Computed bulk modulus, shear modulus and elastic constant C11 across a set of crystals of two elements

This table reports the bulk modulus, shear modulus and elastic constant C11 of 10 crystals of two elements, calculated with RPBE+D3 using VASP.

```
crystal,structure,bulk modulus (GPa),shear modulus (GPa),C11 (GPa)
AlN,wurtzite,197.6,121.6,378
AlP,wurtzite,86.1,46.0,153
InN,zinc blende,114.4,46.4,147
AlAs,wurtzite,71.3,39.4,128
AlSb,wurtzite,52.7,29.1,95
InP,zinc blende,59.1,29.9,84
GaSb,zinc blende,47.6,29.6,75
InAs,zinc blende,48.8,23.1,68
GaBi,zinc blende,38.4,20.2,56
InSb,zinc blende,38.1,18.5,54
```

Crystals with a higher bulk modulus tend to have a higher shear modulus as well. One deviation concerns AlSb and GaSb, where the bulk modulus is higher for AlSb (52.7 GPa, compared with 47.6 GPa for GaSb) but the shear modulus of AlSb (29.1 GPa) is lower than that of GaSb (29.6 GPa). Splitting the table into the 4 crystals that contain aluminium and the rest gives mean values of shear modulus of 59.0 GPa and 27.9 GPa, respectively. Across the table, the shear modulus ranges from 18.5 GPa for InSb to 121.6 GPa for AlN. Each step down the group in AlN 121.6 GPa, AlP 46.0 GPa, AlAs 39.4 GPa, AlSb 29.1 GPa is accompanied by a decrease in the shear modulus.